## Table of outward shift of the neighbours, defect formation energy and density of states near the Fermi level for point defects in crystals that contain antimony

The table lists outward shift of the neighbours, defect formation energy and density of states near the Fermi level for 7 point defects in crystals that contain antimony, all calculated with PBEsol in VASP 6.6.1.

| crystal | crystal structure | defect | mean outward shift of neighbours (Å) | defect formation energy (eV) | DOS within 0.4 eV of the Fermi level (states/eV per atom) |
|---|---|---|---|---|---|
| In3Bi2Sb | P3m1 | Bi vacancy (site 1 of 2), cell of 23 atoms | −0.42 | 1.7 | 0.29 |
| Ni3Pt3Sb2 | P-4m2 | Sb vacancy (next to 8 Ni and 4 Pt), cell of 31 atoms | −0.09 | 1.4 | 0.76 |
| Au5Sb | R32 | Au vacancy (next to 10 Au and 2 Sb), cell of 23 atoms | −0.05 | 0.4 | 0.32 |
| LaAgSb2 | P4/nmm | La vacancy, cell of 31 atoms | −0.04 | 4.8 | 0.44 |
| La2BiSb | R-3m | Bi-on-Sb antisite, cell of 28 atoms | 0.03 | 0.4 | 0.21 |
| CdSnSb2 | P3m1 | Sb vacancy (next to 3 Cd and 1 Sn), cell of 35 atoms | 0.05 | 0.9 | 0.26 |
| AlGaSbP | R3m | Al-on-P antisite, cell of 28 atoms | 0.07 | 2.0 | 0.21 |

On the whole, outward shift of the neighbours and density of states near the Fermi level move in opposite directions. Where the outward shift of the neighbours is larger, the density of states near the Fermi level is mostly lower. Not every pair follows the tendency. The outward shift of the neighbours of the La vacancy in LaAgSb2 is larger than that of the Bi vacancy in In3Bi2Sb (−0.04 Å versus −0.42 Å), while its density of states near the Fermi level of 0.44 states/eV per atom is higher than the 0.29 states/eV per atom of the Bi vacancy in In3Bi2Sb.

Neutral defects throughout, and the energies assume atoms are exchanged with the pure elements.